**Volume per atom and maximum zone-centre phonon frequency without LO shift for a set of crystals that contain indium**

Each row is one of 13 crystals that contain indium. The columns give the volume per atom and maximum zone-centre phonon frequency without LO shift. These were calculated in the unnamed code with LDA.

```
crystal   structure  volume per atom (Å³)  max. phonon at Γ, no LO shift (cm⁻¹)
AlInO3          R3c                  9.90                                693.69
AlInO3     P6_3/mmc                 10.61                                780.17
Sc2InN3       P-3m1                 11.31                                629.59
ScInO3     P6_3/mmc                 12.36                                654.61
In2O3          R-3c                 12.38                                608.20
GaIn3N4        P3m1                 14.05                                670.06
GaIn3P4       I-43m                 18.85                                308.89
In2O          Pn-3m                 20.44                                333.68
InAu3Se2       Pmmm                 23.50                                226.57
GaIn3Se4      I-42m                 24.52                                254.23
InTe      rock salt                 28.35                                 92.56
GaIn3Te4      I-42m                 28.56                                202.70
InTe            R3m                 33.57                                205.30
```

The volume per atom and the maximum zone-centre phonon frequency without LO shift tend to move in opposite directions. A larger volume per atom mostly goes with a lower maximum zone-centre phonon frequency without LO shift. Compare GaIn3N4 and Sc2InN3. GaIn3N4 has a larger volume per atom, 14.05 Å³ against 11.31 Å³. Yet its maximum zone-centre phonon frequency without LO shift is higher, 670.06 cm⁻¹ against 629.59 cm⁻¹. The largest value of the volume per atom is 33.57 Å³, for InTe (R3m). The smallest is 9.90 Å³, for AlInO3 (R3c).